Below are the calculated Debye temperature and lattice parameter c of 9 crystals of space group Fmm2. All values were obtained with PBEsol in VASP.

```
crystal,elastic Debye temperature (K),c (Å)
GaAgHg2Se2S2,182.4,11.467
Mg2Hg2SeS3,201.5,11.436
In2CdSnAs2P2,256.3,11.888
Si3Pb,279.4,10.412
AlGaIn2As2P2,318.6,11.579
Si3Sn,368.6,10.162
Al3Cu2Sn,400.8,8.616
Si3Ge,452.7,9.547
Al2B2P3N,744.0,9.770
```

In most cases, a higher Debye temperature goes with a smaller lattice parameter c. In2CdSnAs2P2 and GaAgHg2Se2S2 run against this tendency: In2CdSnAs2P2 has the higher Debye temperature (256.3 K against 182.4 K), yet its lattice parameter c is larger (11.888 Å against 11.467 Å). The 3 crystals that contain aluminium have a mean Debye temperature of 487.8 K, the others one of 290.1 K. In the series Si3Ge 452.7 K, Si3Sn 368.6 K, Si3Pb 279.4 K, one element is replaced by the next one down its group, and the Debye temperature falls at each step.